The minimum optical phonon frequency, bulk modulus and Poisson's ratio given here for 9 crystals of two elements were obtained by calculation, using MACE-MPA-0 as implemented in MACE.

```
crystal  structure  min. optical phonon at Γ (cm⁻¹)  bulk modulus (GPa)  Poisson's ratio
SrGa2       P6/mmm                            85.54               41.75           0.1979
SiSe2        I-42d                            58.98               22.94           0.2396
Si13Ge          Cm                            99.29               85.03           0.2610
LaB6         Pm-3m                           161.39              202.09           0.2798
Co5Pd2        C2/m                            93.25              183.96           0.3112
NbNi3     P6_3/mmc                           112.24              225.76           0.3140
TaW7         Im-3m                           134.47              356.28           0.3229
HfO2      I4_1/amd                            98.40              164.85           0.3734
TiV       I4_1/amd                          −137.50              101.19           0.4230
```

LaB6 has the highest minimum optical phonon frequency in this set, 161.39 cm⁻¹, while TiV has the lowest, −137.50 cm⁻¹. Crystals with a higher bulk modulus mostly have a higher minimum optical phonon frequency as well, though not in every case. Not every pair follows the trend. Co5Pd2, whose bulk modulus is higher than that of Si13Ge (183.96 GPa versus 85.03 GPa), has a minimum optical phonon frequency of 93.25 cm⁻¹, which is lower than the 99.29 cm⁻¹ found for Si13Ge. A few of the phonon frequencies below carry a negative sign. This means they are imaginary, so the structure in question is not stable as it stands.